# Data on films that contain caesium: electron affinity, band gap and ionisation energy

Each of the 7 films that contain caesium below appears with its electron affinity, band gap and ionisation energy, computed with r2SCAN in VASP. Before these calculations, all structures had been relaxed with PBEsol.

```
crystal          crystal structure                     film  electron affinity (eV)  band gap (eV)  ionisation energy (eV)
CsRbPt3S4(110)                Fmm2                    5.5 Å                     3.0           0.43                    3.44
Cs2AgAuCl4(001)                  –  11 Å, Au at the surface                     3.3           1.98                    5.33
CsKS(110)             half-Heusler                    5.5 Å                     0.9           2.22                    3.11
Cs2GeCl6(111)                Fm-3m                   17.7 Å                     4.2           2.70                    6.87
Cs2SnBrCl5(100)               I4mm                    3.7 Å                     3.8           3.30                    7.15
CsI(001)                 rock salt                   11.4 Å                     1.1           4.63                    5.69
CsHF2(100)                  I4/mcm                   12.2 Å                     0.7           7.25                    7.96
```

- The ionisation energy ranges from 3.11 eV for CsKS(110) to 7.96 eV for CsHF2(100).
- Where the ionisation energy is higher, the band gap is in most cases larger too.
- For CsRbPt3S4(110) and CsKS(110), the tendency is reversed. Although CsRbPt3S4(110) has the higher ionisation energy (3.44 eV against 3.11 eV), its band gap of 0.43 eV is smaller than that of CsKS(110), 2.22 eV.